Results for crystals of space group R-3m: calculated density, volume per atom and band gap

Calculations with RPBE in SIESTA provided the density, volume per atom and band gap of 7 crystals of space group R-3m, which are presented in the following table.

```
crystal,density (g/cm³),volume per atom (Å³),band gap (eV)
Hf2Ta3C5,13.440,11.859,0.00
KSbO2,4.465,17.933,0.27
KBiO2,6.155,18.892,0.98
KAsO2,3.900,15.545,0.50
Si4Ge,2.825,21.743,0.68
PtRh,16.340,15.142,0.00
CoAgO2,7.270,11.352,0.00
```

For most pairs of crystals in the table, the one with the larger band gap also has the larger volume per atom. KBiO2 and Si4Ge go against this tendency. KBiO2 has the larger band gap of the two (0.98 eV against 0.68 eV). Yet its volume per atom is smaller: 18.892 Å³ against 21.743 Å³. Moving down the group for the element that varies gives KAsO2 0.50 eV, KSbO2 0.27 eV, KBiO2 0.98 eV, a sequence in which the band gap follows no single direction. The mean band gap is 0.58 eV for the 3 entries that contain potassium and 0.17 eV for all other entries.